### Table: lattice thermal conductivity at 300 K and lattice parameter c for crystals of space group R-3

We ran PET-OMat-S calculations in UPET 0.3.1 on 13 crystals of space group R-3 and collected their lattice thermal conductivity at 300 K and lattice parameter c in the table below. We list the mean atomic mass for reference only, since it comes from the formula and not from the calculations.

| crystal | lattice thermal conductivity at 300 K (W/(m K)) | c (Å) | mean atomic mass (u) |
|---|---|---|---|
| KAlC2O6 | 5 | 18.168 | 19 |
| MgTiO3 | 9 | 14.030 | 24 |
| CdGeO3 | 6 | 15.268 | 47 |
| RbAlC2O6 | 4 | 19.144 | 23 |
| MgGeO3 | 12 | 13.929 | 29 |
| CdSnO3 | 6 | 15.295 | 56 |
| MgSiO3 | 20 | 13.724 | 20 |
| CaCdC2O6 | 3 | 16.917 | 27 |
| CaZnC2O6 | 3 | 16.265 | 23 |
| MgSnO3 | 10 | 14.281 | 38 |
| CdTiO3 | 4 | 15.116 | 42 |
| CaMgC2O6 | 6 | 16.169 | 18 |
| KTaO3 | 4 | 18.175 | 54 |

For MgSiO3 20 W/(m K), MgGeO3 12 W/(m K), MgSnO3 10 W/(m K), where one element steps down its group, the lattice thermal conductivity at 300 K drops steadily from one member to the next. If you sort by lattice parameter c, you will see the lattice thermal conductivity at 300 K fall as the lattice parameter c rises for most of the crystals, though not for every one. Take CaMgC2O6 (lattice parameter c 16.169 Å, lattice thermal conductivity at 300 K 6 W/(m K)) and CdTiO3 (lattice parameter c 15.116 Å, lattice thermal conductivity at 300 K 4 W/(m K)). The first has the larger lattice parameter c, but its lattice thermal conductivity at 300 K is higher, which goes against the trend. The mean lattice thermal conductivity at 300 K is 11 W/(m K) among the 5 crystals that contain magnesium and 4 W/(m K) among the rest.